This table contains 7 crystals of space group P2/m that contain oxygen. Their lattice parameter a and lattice parameter b were not taken from experiment but calculated with PET-MAD-S 1.6+D3(BJ) in UPET 0.3.1.

| crystal | a (Å) | b (Å) |
|---|---|---|
| ZrSi3O8 | 4.317 | 2.812 |
| Hf3SiO8 | 4.637 | 3.113 |
| SiSn3O8 | 4.579 | 3.087 |
| SiGe3O8 | 4.338 | 2.818 |
| Zr3SiO8 | 4.656 | 3.142 |
| Ti3SiO8 | 4.476 | 2.869 |
| Si3GeO8 | 4.223 | 2.716 |

Among the listed crystals, the lattice parameter a of Zr3SiO8 is largest and that of Si3GeO8 is smallest, with 4.656 Å and 4.223 Å respectively. When sorted by lattice parameter b, the crystals appear in exactly the same order as when sorted by lattice parameter a, without exception. No monotonic trend of the lattice parameter a is found along the series Ti3SiO8 4.476 Å, Zr3SiO8 4.656 Å, Hf3SiO8 4.637 Å, although only a single element is replaced by the next one down its group.